The table below lists the gap between filled and empty levels and maximum shift of a host atom of 10 lead vacancies in crystals that contain lead, all calculated with PBE in CP2K.

| crystal | crystal structure | defect | gap between filled and empty levels (eV) | max. shift of a host atom (Å) |
|---|---|---|---|---|
| MgPb3Se4 | R-3m | Pb vacancy (site 2 of 2), cell of 31 atoms | 0.0 | 0.1 |
| ZrTi2Pb3O9 | Pmm2 | Pb vacancy (site 1 of 2), cell of 29 atoms | 0.8 | 0.7 |
| PbS | rock salt | Pb vacancy, cell of 31 atoms | 0.0 | 0.1 |
| SnPbSeS | Pmm2 | Pb vacancy, cell of 31 atoms | 0.0 | 0.1 |
| ZrTiPb2O6 | Pmm2 | Pb vacancy, cell of 29 atoms | 1.0 | 0.8 |
| Ti2SnPb3O9 | Pm | Pb vacancy (site 3 of 3), cell of 29 atoms | 0.5 | 0.5 |
| Au2Pb | cubic Laves | Pb vacancy, cell of 23 atoms | 0.0 | 0.5 |
| Pb4TeSeS2 | P2/m | Pb vacancy (next to 3 S, 1 Se and 2 Te), cell of 31 atoms | 0.0 | 0.2 |
| PbTe | rock salt | Pb vacancy, cell of 31 atoms | 0.0 | 0.0 |
| CrPb2O5 | C2/m | Pb vacancy (3-fold site), cell of 31 atoms | 1.2 | 0.9 |

A quick scan shows that the maximum shift of a host atom ranges from 0.0 Å for the Pb vacancy in PbTe up to 0.9 Å for the Pb vacancy in CrPb2O5. One trend stands out: when the maximum shift of a host atom is larger, the gap between filled and empty levels is in most cases larger too. Of the crystals listed, 4 contain oxygen. Their mean maximum shift of a host atom is 0.7 Å, while the others have a mean of 0.2 Å.